Computed minimum direct gaps for crystals of three elements

The table below lists the minimum direct gaps of 11 crystals of three elements, calculated with rMGGAC in VASP 6.6.1. The crystal structures used in these calculations had previously been relaxed with r2SCAN. The mean atomic mass in the table is not a calculated result but follows directly from the chemical formula.

```
crystal                mean atomic mass (u)  minimum direct gap (eV)
Mg3BN3 (P4/mmm)                          18                     1.04
AlIn2Sb3 (P3m1)                         104                     1.57
GaAlP2 (I-42d)                           40                     2.29
SrPH (R3m)                               40                     2.32
NaSrSb (half-Heusler)                    77                     2.36
NaSrP (half-Heusler)                     47                     2.39
LaBiO3 (P-3m1)                           79                     3.03
Ba2SiO4 (I4/mmm)                         52                     3.85
GaAlN2 (I-42d)                           31                     3.87
Ba2GeO4 (I4/mmm)                         59                     4.08
Ba2SnO4 (I4/mmm)                         65                     4.11
```

The largest minimum direct gap in the table belongs to Ba2SnO4 (4.11 eV), the smallest to Mg3BN3 (1.04 eV). The values in the table reveal no clear connection between minimum direct gap and mean atomic mass. In the series Ba2SiO4 3.85 eV, Ba2GeO4 4.08 eV, Ba2SnO4 4.11 eV, one element is replaced by the next heavier member of its group, and the minimum direct gap rises at each step.